Computed minimum direct gap, ionisation energy and electron affinity in sheets that contain calcium

This table summarizes calculated values of minimum direct gap, ionisation energy and electron affinity for 7 sheets that contain calcium. Each value comes from HSE06@PBE, as implemented in GPAW. Before these calculations, the crystal structures had been relaxed with PBE+D3(BJ).

| crystal | form | minimum direct gap (eV) | ionisation energy (eV) | electron affinity (eV) |
|---|---|---|---|---|
| CaBiS2F | single layer | 1.2 | 5.14 | 3.988 |
| CaAsTe3 | 3 layers | 1.2 | 5.80 | 4.629 |
| CaPb3I8 | 2 layers | 3.5 | 6.78 | 3.377 |
| CaCdH4O4 | 2 layers | 4.4 | 5.90 | 1.531 |
| CaCdBr4 | single layer | 4.6 | 8.18 | 3.652 |
| CaMgCl4 | 2 layers | 6.9 | 9.08 | 2.226 |
| CaCl2 | parallel, Cl over Cl | 7.4 | 9.07 | 1.800 |

In terms of ionisation energy, the table spans from CaBiS2F, at 5.14 eV, up to CaMgCl4, at 9.08 eV. Crystals with a larger minimum direct gap tend to have a higher ionisation energy as well. Not every pair follows this pattern. Although CaCdH4O4 has a larger minimum direct gap than CaPb3I8, 4.4 eV versus 3.5 eV, its ionisation energy of 5.90 eV is lower than that of CaPb3I8, which is 6.78 eV.